For 15 crystals that contain sodium, the static permittivity and elastic constant C13 were calculated with PBE using VASP 6.6.1, and the results are gathered in the following table.

| crystal | static relative permittivity | C13 (GPa) |
|---|---|---|
| Na2BrCl (P4/mmm) | 8.0 | 1 |
| CsNaI2 (P-3m1) | 7.5 | 7 |
| Na4BrCl3 (I4/mmm) | 7.0 | 11 |
| NaLiTe (P4/nmm) | 11.2 | 15 |
| CsNaF2 (R-3m) | 11.4 | 17 |
| KNaLi2Se2 (P4mm) | 11.6 | 18 |
| NaAgBrCl (R3m) | 10.9 | 22 |
| NaBiF4 (R-3m) | 20.3 | 23 |
| BaNa2MgN2O8 (P-3) | 12.2 | 39 |
| NaTi2BiO6 (P4mm) | 26.3 | 47 |
| NaLiTa2O4 (P-3m1) | 13.0 | 48 |
| NaNbO3 (R3c) | 39.8 | 57 |
| NaLiTa2O6 (R3) | 49.8 | 63 |
| NaTiAgWO6 (R3) | 54.7 | 68 |
| KNaTaNbO6 (R3) | 78.8 | 78 |

Of all the crystals listed, KNaTaNbO6 shows the highest elastic constant C13 (78 GPa), while the lowest elastic constant C13 belongs to Na2BrCl (1 GPa). As a rough tendency, rather than a strict rule, the elastic constant C13 is higher for those crystals whose static permittivity is higher.

Na2BrCl runs against this tendency: its static permittivity of 8.0 is higher than that of Na4BrCl3 (7.0), yet its elastic constant C13, 1 GPa, is lower than the 11 GPa found for Na4BrCl3. For the 7 crystals that contain oxygen, the elastic constant C13 averages 57 GPa, whereas for the remaining crystals it averages 14 GPa.